Using VASP with PBE, formation energy and lattice parameter c were calculated for 7 crystals of space group Fdd2 that contain nickel. The table gives the results.

```
crystal   formation energy (eV/atom)  c (Å)
NiCuB                         -0.034  6.264
NiPtC                          0.443  6.242
Ba2AlNi2                      -0.100  6.167
NiRuC                          0.203  6.067
Sr2AlNi2                      -0.181  5.937
Ca2Ni2Ge                      -0.428  5.516
Dy2Ni2Si                      -0.651  5.340
```

The lattice parameter c mostly follows the formation energy: the higher the one, the larger the other, with some exceptions. NiPtC and NiCuB go against this: NiPtC has the higher formation energy (0.443 eV/atom against -0.034 eV/atom), yet its lattice parameter c is smaller, 6.242 Å against 6.264 Å. Between Dy2Ni2Si (5.340 Å) and NiCuB (6.264 Å) lies the whole spread of lattice parameter c in this table.